The density of states near the Fermi level and shear modulus shown here for 10 crystals that contain tantalum were obtained by calculation, with PBE as the method and VASP 6.6.1 as the program.

```
crystal   structure  DOS within 0.2 eV of the Fermi level (states/eV per atom)  shear modulus (GPa)
TaNbN2         Pmm2                                                      0.058               228.38
TiTa2Si6       C222                                                      0.244               137.21
Ta6CN2         P312                                                      0.305               151.76
TaW3           P2/m                                                      0.348               126.29
TiTaCN       P4/mmm                                                      0.355               193.85
TaMoN2        P-3m1                                                      0.401               213.22
Ta4C          Pm-3m                                                      0.830                30.87
LiTaRu2     Heusler                                                      0.842                67.48
Ta2Ir        I4/mcm                                                      0.856                77.18
TaCoRu2      P4/mmm                                                      1.161               124.07
```

If we compare the shear modulus with the density of states near the Fermi level, the one generally rises as the other falls, though not in every case. The tendency does not always hold. For TaMoN2 the shear modulus is 213.22 GPa, for TiTa2Si6 it is 137.21 GPa. The density of states near the Fermi level of TaMoN2 is 0.401 states/eV per atom, which is higher than the 0.244 states/eV per atom of TiTa2Si6. We see the same kind of departure with TaCoRu2 and Ta4C. Here the shear modulus is higher for TaCoRu2 (124.07 GPa) than for Ta4C (30.87 GPa), and still the density of states near the Fermi level of TaCoRu2 is higher, at 1.161 states/eV per atom as opposed to 0.830 states/eV per atom for Ta4C.